## A table of band gaps for crystals of four elements

Here we look at 9 crystals of four elements. Their band gaps, given in the table, come from calculations with HSE06@PBE carried out in GPAW 26.7.0. Before these calculations, the structures were relaxed with PBEsol, a different method. The mean atomic mass is fixed by the formula, so it is not among the calculated results.

| crystal | structure | mean atomic mass (u) | band gap (eV) |
|---|---|---|---|
| MgZnHgTe3 | Imm2 | 112.18 | 1.54 |
| CdAgPO4 | Cmcm | 45.04 | 2.73 |
| MgPbTeSe | Pmm2 | 109.52 | 0.44 |
| Li2ZnSnS4 | I-42m | 40.78 | 2.88 |
| MgZn2SeS2 | Imm2 | 49.69 | 3.18 |
| ZrSnSe2S2 | C2 | 72.00 | 1.89 |
| B4Sb2AsP | I-42m | 49.08 | 1.28 |
| Mg3HgSe2S2 | P3m1 | 61.95 | 2.11 |
| BaSrP4O12 | P2/m | 30.05 | 7.03 |

There is a general tendency for the band gap to be smaller in crystals whose mean atomic mass is higher, even if not every pair follows it. MgZn2SeS2 and CdAgPO4 go against this tendency. MgZn2SeS2 has the higher mean atomic mass (49.69 u against 45.04 u), yet its band gap is larger: 3.18 eV against 2.73 eV.

The band gap is largest for BaSrP4O12, at 7.03 eV, and smallest for MgPbTeSe, at 0.44 eV. For the 3 crystals that contain phosphorus, the band gap averages 3.68 eV, whereas the remaining crystals have a mean of 2.01 eV.